This entry collects the minimum direct gap and density of 19 crystals that contain bromine. All values come from PBE+D3 calculations run in CP2K 2026.2.

| crystal | minimum direct gap (eV) | density (g/cm³) |
|---|---|---|
| CaBr2 (fluorite) | 3.9 | 3.6 |
| KBr (rock salt) | 4.2 | 2.6 |
| SrIBr (P4/nmm) | 3.4 | 4.2 |
| BaIBr (half-Heusler) | 4.1 | 4.4 |
| BiBr3 (P-31m) | 2.5 | 5.2 |
| KBrO3 (R3m) | 3.5 | 3.1 |
| BiSbSe2Br2 (P2_1/m) | 1.4 | 5.9 |
| Cs2IBr (P4/mmm) | 3.6 | 4.1 |
| CuBr (zinc blende) | 0.3 | 5.3 |
| Li3BrO (Pm-3m) | 4.7 | 3.2 |
| ZnSnBr6 (R3) | 1.7 | 4.6 |
| SbSeBr (Pnma) | 1.4 | 5.2 |
| Ca4SbBr2N (I-4m2) | 1.7 | 3.5 |
| CsRbBr2 (R-3m) | 4.1 | 3.3 |
| NaLiBrCl (R3m) | 4.6 | 2.8 |
| CsCdBr3 (cubic perovskite) | 1.1 | 4.6 |
| Cs2InAgBr6 (Fm-3m) | 0.2 | 4.6 |
| CsPbBr3 (cubic perovskite) | 1.8 | 4.6 |
| AgBr (zinc blende) | 1.0 | 5.2 |

At 4.7 eV, the minimum direct gap of Li3BrO is the largest listed, whereas that of Cs2InAgBr6, at 0.2 eV, is the smallest. As a rule, though with exceptions, a crystal whose minimum direct gap is larger has a lower density. Among the crystals that break the pattern are BiSbSe2Br2 and Cs2InAgBr6, where a larger minimum direct gap for BiSbSe2Br2 (1.4 eV against 0.2 eV) goes with a higher density (5.9 g/cm³ against 4.6 g/cm³). The same pattern is broken again by BaIBr and Ca4SbBr2N. Here BaIBr shows the larger minimum direct gap (4.1 eV, while Ca4SbBr2N has 1.7 eV), and still the density of BaIBr, 4.4 g/cm³, is higher than the 3.5 g/cm³ of Ca4SbBr2N.